## The volume per atom, maximum zone-centre phonon frequency without LO shift and elastic constant C44 of crystals that contain barium as calculated

Using UPET with PET-OMat-S, the volume per atom, maximum zone-centre phonon frequency without LO shift and elastic constant C44 were calculated for 9 crystals that contain barium, and the table below presents them side by side.

```
crystal     structure  volume per atom (Å³)  max. phonon at Γ, no LO shift (cm⁻¹)  C44 (GPa)
Ba2MgHgO4      P4/mmm                19.384                                606.65        8.4
BaHfBiSb          R3m                33.527                                131.49       38.5
BaLiTiH6        F-43m                13.970                               1388.82       20.9
BaMnF6          Fm-3m                21.895                                578.30        4.2
Ba3SrSi8          R32                25.333                                348.08       25.2
BaGaCuH6        F-43m                11.897                               1028.56       39.0
BaTaAl4Au4       P4mm                20.248                                418.21        2.7
BaCuGe3          I4mm                21.838                                193.58       38.8
Ba2CuWSe6        I4/m                26.598                                219.73        4.6
```

The two ends of the table in elastic constant C44 are BaGaCuH6, with 39.0 GPa, and BaTaAl4Au4, with 2.7 GPa, the former having the highest elastic constant C44 and the latter the lowest elastic constant C44. No clear trend emerges when the volume per atom is set against the elastic constant C44 for the crystals listed here. BaHfBiSb and BaGaCuH6 have nearly the same elastic constant C44, 38.5 GPa and 39.0 GPa, yet their volume per atom differs clearly, at 33.527 Å³ and 11.897 Å³ respectively.

Calculations of this kind do not show whether all of these crystals can actually be made, and some of them exist only on paper.